# Table of defect formation energy, outward shift of the neighbours and maximum shift of a host atom for hafnium vacancies

Below are 7 hafnium vacancies. For each one, UPET 0.3.1 calculations at the PET-OMat-S level give the defect formation energy, outward shift of the neighbours and maximum shift of a host atom shown.

```json
[
  {"crystal": "ZrHf3O8", "crystal structure": "P2/m", "defect": "Hf vacancy (site 1 of 2), cell of 23 atoms", "defect formation energy (eV)": 16.974, "mean outward shift of neighbours (Å)": 0.211, "max. shift of a host atom (Å)": 0.5},
  {"crystal": "HfTiO4", "crystal structure": "C2/m", "defect": "Hf vacancy, cell of 35 atoms", "defect formation energy (eV)": 16.544, "mean outward shift of neighbours (Å)": 0.161, "max. shift of a host atom (Å)": 0.4},
  {"crystal": "HfNbO4", "crystal structure": "P-42_1m", "defect": "Hf vacancy, cell of 23 atoms", "defect formation energy (eV)": 4.020, "mean outward shift of neighbours (Å)": 0.188, "max. shift of a host atom (Å)": 0.3},
  {"crystal": "Hf2InC", "crystal structure": "P6_3/mmc", "defect": "Hf vacancy, cell of 31 atoms", "defect formation energy (eV)": 4.638, "mean outward shift of neighbours (Å)": 0.108, "max. shift of a host atom (Å)": 0.1},
  {"crystal": "Hf4CN2", "crystal structure": "I-4m2", "defect": "Hf vacancy (5-fold site), cell of 34 atoms", "defect formation energy (eV)": 5.016, "mean outward shift of neighbours (Å)": 0.078, "max. shift of a host atom (Å)": 0.1},
  {"crystal": "Hf2TiCN2", "crystal structure": "P3m1", "defect": "Hf vacancy (next to 3 C and 3 N), cell of 23 atoms", "defect formation energy (eV)": 4.506, "mean outward shift of neighbours (Å)": 0.076, "max. shift of a host atom (Å)": 0.1},
  {"crystal": "Hf2CN", "crystal structure": "P4/mmm", "defect": "Hf vacancy (next to 4 C and 2 N), cell of 31 atoms", "defect formation energy (eV)": 5.377, "mean outward shift of neighbours (Å)": 0.071, "max. shift of a host atom (Å)": 0.1}
]
```

The outward shift of the neighbours is largest for the Hf vacancy in ZrHf3O8, at 0.211 Å, and smallest for the Hf vacancy in Hf2CN, at 0.071 Å. You can see a tendency for the maximum shift of a host atom to be larger where the outward shift of the neighbours is larger. Compare the Hf vacancy in HfNbO4 and the Hf vacancy in HfTiO4: the outward shift of the neighbours is 0.188 Å for the Hf vacancy in HfNbO4 and 0.161 Å for the Hf vacancy in HfTiO4, while the maximum shift of a host atom is 0.3 Å and 0.4 Å. So the Hf vacancy in HfNbO4 has the larger outward shift of the neighbours but a smaller maximum shift of a host atom. For the defect energies, we use neutral defects and exchange atoms with the pure elements.